The data set covers 6 crystals that contain cobalt. For each of them the table gives the maximum atomic spin moment and density of states at the Fermi level, calculated with LDA in SIESTA. Before these calculations, the crystal structures were relaxed with PBE.

| crystal | max. spin moment of an atom (μB) | DOS at the Fermi level (states/eV per atom) |
|---|---|---|
| MnCoNiPt (Pmmm) | 2.9 | 1.400 |
| Fe5Co2Pd3 (P4/mmm) | 3.0 | 0.951 |
| Fe5Co2Ni3 (P4/mmm) | 2.7 | 0.931 |
| InTlCo2Cu2 (P-6m2) | 1.2 | 0.858 |
| GaInCo2Cu2 (P-6m2) | 0.9 | 0.763 |
| MgCoGe2N4 (Cm) | 1.8 | 0.604 |

Most crystals with a higher density of states at the Fermi level also come out with a larger maximum atomic spin moment. MnCoNiPt has a higher density of states at the Fermi level than Fe5Co2Pd3 (1.400 states/eV per atom against 0.951 states/eV per atom), yet its maximum atomic spin moment is smaller (2.9 μB against 3.0 μB). The density of states at the Fermi level is highest for MnCoNiPt, at 1.400 states/eV per atom, and lowest for MgCoGe2N4, at 0.604 states/eV per atom.